# Crystals that contain tantalum, calculated minimum direct gap and mean nearest-neighbour distance

The table lists minimum direct gap and mean nearest-neighbour distance for 8 crystals that contain tantalum, calculated with WC in SIESTA 5.4.2.

| crystal | structure | minimum direct gap (eV) | mean nearest-neighbour distance (Å) |
|---|---|---|---|
| LaTaO4 | Cmc2_1 | 3.3 | 2.017 |
| LaTaO4 | P2/c | 4.1 | 2.007 |
| TaTlF8 | Amm2 | 1.7 | 2.003 |
| LuTaO4 | P2/c | 4.2 | 1.969 |
| Ta2O5 | Cm | 3.1 | 1.935 |
| Ta2O5 | Cmmm | 2.7 | 1.934 |
| Cs3TaO8 | I-42m | 3.3 | 1.899 |
| TaAlO4 | C2/m | 4.4 | 1.869 |

The minimum direct gap is largest for TaAlO4 (4.4 eV) and smallest for TaTlF8 (1.7 eV). Across the table, minimum direct gap and mean nearest-neighbour distance vary without a clear relation.